## Crystals that contain sulfur: maximum zone-centre phonon frequency without LO shift, volume per atom and band gap

Using the unnamed code at the r2SCAN+rVV10 level, the maximum zone-centre phonon frequency without LO shift, volume per atom and band gap were obtained for 7 crystals that contain sulfur. They are listed below.

```
crystal   structure  max. phonon at Γ, no LO shift (cm⁻¹)  volume per atom (Å³)  band gap (eV)
PH5C4SO4        P-1                                  3167                11.745            3.0
MoS2         P6_3mc                                   408                17.804            0.0
VS2          P6_3mc                                   406                17.837            0.0
WS2          P6_3mc                                   387                17.986            0.0
SnS2         P6_3mc                                   362                23.101            1.6
ZrS2         P6_3mc                                   352                23.128            1.3
PtS2         P6_3mc                                   346                19.310            1.1
```

Where the volume per atom is larger, the maximum zone-centre phonon frequency without LO shift is mostly lower. The tendency does not hold for SnS2 and PtS2. Although SnS2 has the larger volume per atom of the two (23.101 Å³, 19.310 Å³), its maximum zone-centre phonon frequency without LO shift of 362 cm⁻¹ is higher than the 346 cm⁻¹ of PtS2. The maximum zone-centre phonon frequency without LO shift ranges from 346 cm⁻¹ for PtS2 to 3167 cm⁻¹ for PH5C4SO4.